For 8 films with (11-20) faces we compute the ionisation energy and band gap with r2SCAN in VASP 6.6.1. The table gives the values.

| crystal | crystal structure | film | ionisation energy (eV) | band gap (eV) |
|---|---|---|---|---|
| MgSiO3(11-20) | R3c | 7.3 Å | 6.921 | 4.33 |
| LuGaO3(11-20) | R3c | 5.4 Å | 6.593 | 3.22 |
| NaBiF4(11-20) | R-3m | 6.0 Å | 6.450 | 4.19 |
| SiGe(11-20) | wurtzite | 3.9 Å, H-capped | 5.688 | 3.33 |
| Al3As2P(11-20) | P3m1 | 6.0 Å | 5.635 | 0.64 |
| Al4SbAsP2(11-20) | R3m | 6.1 Å | 5.323 | 0.33 |
| AlBN2(11-20) | R3m | 8.5 Å | 5.208 | 3.01 |
| MgZn2N2(11-20) | P-3m1 | 8.3 Å | 4.823 | 0.39 |

Crystals with a higher ionisation energy mostly have a larger band gap as well. A comparison of LuGaO3(11-20) and NaBiF4(11-20) runs against this tendency. LuGaO3(11-20) has the higher ionisation energy of the two (6.593 eV against 6.450 eV), while its band gap (3.22 eV) is smaller than that of NaBiF4(11-20) (4.19 eV).